Mean nearest-neighbour distance and surface energy of films with (100) faces from calculation

In what follows, 14 films with (100) faces are compared by their mean nearest-neighbour distance and surface energy, all calculated with PBEsol in VASP.

| crystal | crystal structure | film | mean nearest-neighbour distance (Å) | surface energy (J/m²) |
|---|---|---|---|---|
| WMo3N2(100) | Imm2 | 6.3 Å | 2.062 | 2.363 |
| OsSb2(100) | Pnnm | 6.0 Å | 2.543 | 2.061 |
| CoCu(100) | C2/m | 12.1 Å | 2.397 | 2.036 |
| LaNi2Si2(100) | I4/mmm | 4.1 Å | 2.373 | 1.615 |
| Sc2InNi2(100) | P4/mbm | 3.5 Å | 2.462 | 1.591 |
| CoNiSi4(100) | C2/m | 12.3 Å | 2.280 | 1.550 |
| Ca2Au2Pb(100) | P4/mbm | 4.0 Å | 2.943 | 0.892 |
| Al2O3(100) | C2/m | 22.9 Å | 1.791 | 0.757 |
| HfCdAs2O8(100) | I-4m2 | 3.4 Å | 1.802 | 0.688 |
| GaAlSb2(100) | P-4m2 | 19.6 Å | 2.650 | 0.609 |
| CuSnO2(100) | I4mm | 5.8 Å | 1.981 | 0.589 |
| SnPbTeSe(100) | P4/nmm | 6.6 Å | 2.804 | 0.456 |
| MgHg4S5(100) | I-4m2 | 6.2 Å | 2.470 | 0.343 |
| Cu2AgCl3(100) | I-4m2 | 5.7 Å | 2.290 | 0.032 |

Between Cu2AgCl3(100) and WMo3N2(100) lies the full spread in surface energy, from 0.032 J/m² to 2.363 J/m². Across these crystals, the mean nearest-neighbour distance does not follow the surface energy in any evident way.